### Effective electron mass and band gap of crystals of 5 elements

Here we report the effective electron mass and band gap for 16 crystals of 5 elements, all calculated with LDA using VASP. All structures use geometries that PBE relaxed beforehand.

| crystal | structure | electron mass (mₑ) | band gap (eV) |
|---|---|---|---|
| Lu2TaNbSi4O16 | P-4m2 | 1.880 | 2.648 |
| Ba3ZrTiSnO9 | Amm2 | 1.787 | 2.490 |
| BaSr2Hf4PbO12 | I4/mmm | 0.791 | 3.323 |
| ZrHfSiGeO8 | P2 | 0.672 | 3.190 |
| Sr4ZrHfTi2O12 | I4/mmm | 0.619 | 2.249 |
| Ba2SrCaZr4O12 | I4/mmm | 0.491 | 3.093 |
| SiGe3C2S2O2 | P1 | 0.413 | 1.705 |
| Sn2Pb4TeSeS4 | Amm2 | 0.412 | 0.721 |
| BaSrTiSnO6 | Pmmm | 0.396 | 2.367 |
| BaCaYBiO6 | F-43m | 0.372 | 2.075 |
| Cs2SnI3BrCl2 | Cm | 0.347 | 0.595 |
| Y2Sc4AlInN8 | P-1 | 0.340 | 0.544 |
| Zn4Si2GeSnN8 | P1 | 0.220 | 1.781 |
| Cs3KAg2BiSb | Pm | 0.197 | 0.762 |
| CsK3Ag2BiSb | Pm | 0.194 | 0.739 |
| Cs2K2Ag2BiSb | Pm | 0.190 | 0.782 |

Lu2TaNbSi4O16 has the largest effective electron mass in the table, at 1.880 mₑ, and Cs2K2Ag2BiSb has the smallest, at 0.190 mₑ. The data show a tendency for the band gap to follow the effective electron mass, so crystals with a larger effective electron mass mostly show a larger band gap. Sn2Pb4TeSeS4 breaks the pattern relative to Zn4Si2GeSnN8. Its effective electron mass is larger (0.412 mₑ against 0.220 mₑ), while its band gap is smaller (0.721 eV against 1.781 eV). Averaged over the 9 crystals that contain oxygen, the effective electron mass comes to 0.825 mₑ. The other crystals give a mean of 0.271 mₑ. Measured band gaps are usually larger than those that LDA gives.